Computed lattice parameter a and effective hole mass for crystals of space group P3m1 that contain selenium

Calculations with PBE+D3(BJ), run in VASP, provide the lattice parameter a and effective hole mass of the 6 crystals of space group P3m1 that contain selenium below. The formula gives the mean atomic mass directly. It is not an outcome of the calculations.

| crystal | a (Å) | hole mass (mₑ) | mean atomic mass (u) |
|---|---|---|---|
| SiSeS | 3.37 | 0.54 | 46 |
| WMo3SeS7 | 3.16 | 0.94 | 65 |
| Al3Ga5Se8 | 3.76 | 0.31 | 66 |
| Ga7InSe8 | 3.80 | 0.19 | 77 |
| Ga2In6Se5S3 | 3.91 | 0.18 | 82 |
| W2MoSe2S4 | 3.20 | 0.73 | 83 |

No crystal here exceeds Ga2In6Se5S3 in lattice parameter a (3.91 Å), and none falls below WMo3SeS7 (3.16 Å). The effective hole masses and the lattice parameters a put the crystals in opposite orders, with no exception. A mean lattice parameter a of 3.82 Å holds for the 3 crystals that contain gallium, against 3.24 Å for the rest.